Calculated volume per atom, density and formation energy for crystals that contain gallium

Using VASP 6.6.1 with rev-vdW-DF2, volume per atom, density and formation energy were calculated for 12 crystals that contain gallium. The table gives the results. No calculation lies behind the mean atomic mass. It is fixed by the composition in the formula.

```
crystal            volume per atom (Å³)  density (g/cm³)  formation energy (eV/atom)  mean atomic mass (u)
GaBBiAs (R3m)                     21.24             7.12                      0.2222                    91
GaInTe2 (I4cm)                    30.09             6.07                     -0.2937                   110
Ga4Ag4Se7S (Pm)                   24.26             5.54                     -0.3060                    81
Ga2BiCl (P-6m2)                   29.35             5.43                     -0.2588                    96
Ga4Sb3P (P-43m)                   26.98             5.19                     -0.1500                    84
Ga2Se5 (C2/m)                     24.89             5.09                     -0.3847                    76
Ga4P (P-43m)                      20.67             4.98                      0.1420                    62
Ga3B3As2N4 (P3m1)                 12.52             4.95                      0.2028                    37
Ga7InSe7S (P3m1)                  25.14             4.90                     -0.5608                    74
Ga2InBN4 (P-6m2)                  15.49             4.30                      0.4741                    40
GaBN2 (Amm2)                      11.25             4.00                     -0.6154                    27
GaB2N3 (P-6m2)                    10.93             3.38                     -0.2835                    22
```

In general, volume per atom and mean atomic mass go up together here, with a few departures. Ga7InSe7S and GaBBiAs go against this: Ga7InSe7S has the larger volume per atom (25.14 Å³ against 21.24 Å³), yet its mean atomic mass is lower, 74 u against 91 u. The 4 crystals that contain nitrogen have a mean volume per atom of 12.55 Å³. The others average 25.33 Å³. At 30.09 Å³, the volume per atom of GaInTe2 is the largest in the set, while GaB2N3 sits at the bottom with 10.93 Å³.